### Crystals that contain carbon: calculated density of states at the Fermi level and Fermi velocity

Below we give the density of states at the Fermi level and Fermi velocity for 7 crystals that contain carbon, as calculated with PBEsol in FLEUR MaX-R8.1. The mean atomic mass does not come from the calculations but follows directly from the formula.

```json
[
  {"crystal": "TaWC2", "mean atomic mass (u)": 97, "DOS at the Fermi level (states/eV per atom)": 0.37, "mean Fermi velocity (×10⁵ m/s)": 7.83},
  {"crystal": "TaMoC2", "mean atomic mass (u)": 75, "DOS at the Fermi level (states/eV per atom)": 0.43, "mean Fermi velocity (×10⁵ m/s)": 6.21},
  {"crystal": "TaCrC2", "mean atomic mass (u)": 64, "DOS at the Fermi level (states/eV per atom)": 0.52, "mean Fermi velocity (×10⁵ m/s)": 3.73},
  {"crystal": "ErZrC2", "mean atomic mass (u)": 71, "DOS at the Fermi level (states/eV per atom)": 4.98, "mean Fermi velocity (×10⁵ m/s)": 0.62},
  {"crystal": "ErVC2", "mean atomic mass (u)": 61, "DOS at the Fermi level (states/eV per atom)": 4.56, "mean Fermi velocity (×10⁵ m/s)": 0.47},
  {"crystal": "ErNbC2", "mean atomic mass (u)": 71, "DOS at the Fermi level (states/eV per atom)": 4.88, "mean Fermi velocity (×10⁵ m/s)": 0.42},
  {"crystal": "ErTaC2", "mean atomic mass (u)": 93, "DOS at the Fermi level (states/eV per atom)": 4.87, "mean Fermi velocity (×10⁵ m/s)": 0.42}
]
```

The highest density of states at the Fermi level belongs to ErZrC2 (4.98 states/eV per atom) and the lowest density of states at the Fermi level to TaWC2 (0.37 states/eV per atom). A higher density of states at the Fermi level mostly goes with a lower Fermi velocity in this set.

One exception is ErZrC2: its density of states at the Fermi level is higher than that of ErTaC2 (4.98 states/eV per atom against 4.87 states/eV per atom), yet its Fermi velocity is higher (0.62 ×10⁵ m/s against 0.42 ×10⁵ m/s). The density of states at the Fermi level follows no steady direction through ErVC2 4.56 states/eV per atom, ErNbC2 4.88 states/eV per atom, ErTaC2 4.87 states/eV per atom, although only a single element descends its group.